**The electronic permittivity and static permittivity of crystals that contain sulfur**

The following data cover 12 crystals that contain sulfur. Their electronic permittivity and static permittivity were calculated with PBEsol, using Quantum ESPRESSO 7.5. Unlike the other values, the mean atomic mass is fixed by the formula and was not calculated.

```
crystal	structure	mean atomic mass (u)	electronic relative permittivity	static relative permittivity
Ga2CdS4	spinel	54.30	7.96	14.8
ZnPbS2	P-4m2	84.17	7.94	12.6
SrS2	I4/mcm	50.58	5.77	10.2
MgZn2SeS2	P3m1	49.69	5.76	8.6
Ca3SeS2	P-3m1	43.89	5.44	11.8
Mg3ZnSeS3	Pmm2	39.18	4.77	7.5
Mg2CdS3	Cmc2_1	42.87	4.70	7.5
CsRbS3	Cmc2_1	62.91	4.11	7.4
Li5PS4Cl2	Amm2	22.07	4.02	10.7
KCSN	Pbcm	24.29	2.98	6.1
CdSO4	I-4	34.74	2.42	5.5
Na3NbS4	P-43m	36.26	2.38	3.2
```

At 7.96, the electronic permittivity of Ga2CdS4 is the highest in the table. The electronic permittivity of Na3NbS4, at 2.38, is the lowest. On the whole, a higher electronic permittivity goes with a higher static permittivity. One departure from the tendency involves Mg3ZnSeS3 and Li5PS4Cl2. Although Mg3ZnSeS3 has the higher electronic permittivity of the two, at 4.77 against 4.02, its static permittivity of 7.5 is lower than the 10.7 of Li5PS4Cl2. Another exception is found for SrS2 and Ca3SeS2. Of the two, SrS2 has the higher electronic permittivity, at 5.77 against 5.44, but its static permittivity (10.2) is lower than that of Ca3SeS2 (11.8). Averaged over the 3 crystals that contain zinc, the electronic permittivity is 6.16. For the others the mean is 4.42. Calculations of this kind do not show whether all of these crystals can be made, and some of them exist only on paper.